Here we compare 16 crystals of space group P4mm in terms of their effective electron masses. The values were computed with PBE+D3(BJ), using GPAW 26.7.0. Unlike the other columns, the mean atomic mass is not calculated but read off from the formula.

```json
[
  {"crystal": "CdSn3O4", "electron mass (mₑ)": 0.92, "mean atomic mass (u)": 66.6},
  {"crystal": "SrZrBr2O2", "electron mass (mₑ)": 0.92, "mean atomic mass (u)": 61.8},
  {"crystal": "Li2Be2CS", "electron mass (mₑ)": 0.77, "mean atomic mass (u)": 12.7},
  {"crystal": "Li2Be2SeC", "electron mass (mₑ)": 0.71, "mean atomic mass (u)": 20.5},
  {"crystal": "CdPbO2", "electron mass (mₑ)": 0.70, "mean atomic mass (u)": 87.9},
  {"crystal": "Sr2SnPbF8", "electron mass (mₑ)": 0.67, "mean atomic mass (u)": 54.4},
  {"crystal": "TiHgBi2O6", "electron mass (mₑ)": 0.62, "mean atomic mass (u)": 76.2},
  {"crystal": "MgSnO2", "electron mass (mₑ)": 0.50, "mean atomic mass (u)": 43.8},
  {"crystal": "ZnSn3O4", "electron mass (mₑ)": 0.49, "mean atomic mass (u)": 60.7},
  {"crystal": "ZnCdSn2O4", "electron mass (mₑ)": 0.46, "mean atomic mass (u)": 59.9},
  {"crystal": "KYTaBiO6", "electron mass (mₑ)": 0.46, "mean atomic mass (u)": 61.4},
  {"crystal": "SrSnO2", "electron mass (mₑ)": 0.43, "mean atomic mass (u)": 59.6},
  {"crystal": "CaSnO2", "electron mass (mₑ)": 0.39, "mean atomic mass (u)": 47.7},
  {"crystal": "CdSnO2", "electron mass (mₑ)": 0.36, "mean atomic mass (u)": 65.8},
  {"crystal": "AlCuCl2F2", "electron mass (mₑ)": 0.34, "mean atomic mass (u)": 33.2},
  {"crystal": "NaBiO2", "electron mass (mₑ)": 0.31, "mean atomic mass (u)": 66.0}
]
```

No simple group trend appears in MgSnO2 0.50 mₑ, CaSnO2 0.39 mₑ, SrSnO2 0.43 mₑ: as one element moves down its group, the effective electron mass does not change monotonically. Knowing the effective electron mass of a crystal here tells us little about its mean atomic mass, since the two do not appear to be related in any clear way.